### Maximum atomic spin moment and gap between filled and empty levels of point defects in crystals that contain sulfur

The following table gives the maximum atomic spin moment and gap between filled and empty levels of 6 point defects in crystals that contain sulfur. The values are results of r2SCAN calculations carried out in VASP.

\begin{tabular}{lrrrr}
\hline
crystal & crystal structure & defect & max. spin moment of an atom (μB) & gap between filled and empty levels (eV) \\
\hline
PtS & P4\_2/mmc & Sn-doped, cell of 32 atoms & 0.25 & 0.000 \\
ZnS & zinc blende & 3.7\% Au & 0.24 & 0.000 \\
HfS2 & I-42d & 10\% Al & 0.12 & 0.000 \\
Cd5HgSe5S & R3 & Sb-doped, cell of 48 atoms & 0.25 & 0.320 \\
Ga2TeS2 & I4\_1md & 25\% As & 0.39 & 0.863 \\
Mg8Se5S3 & R3m & 11.1\% As & 0.34 & 0.869 \\
\hline
\end{tabular}

On the whole, the gap between filled and empty levels is larger where the maximum atomic spin moment is larger. An exception is Ga2TeS2 with 25% As: its maximum atomic spin moment is larger than that of Mg8Se5S3 with 11.1% As (0.39 μB against 0.34 μB), yet its gap between filled and empty levels is smaller (0.863 eV against 0.869 eV).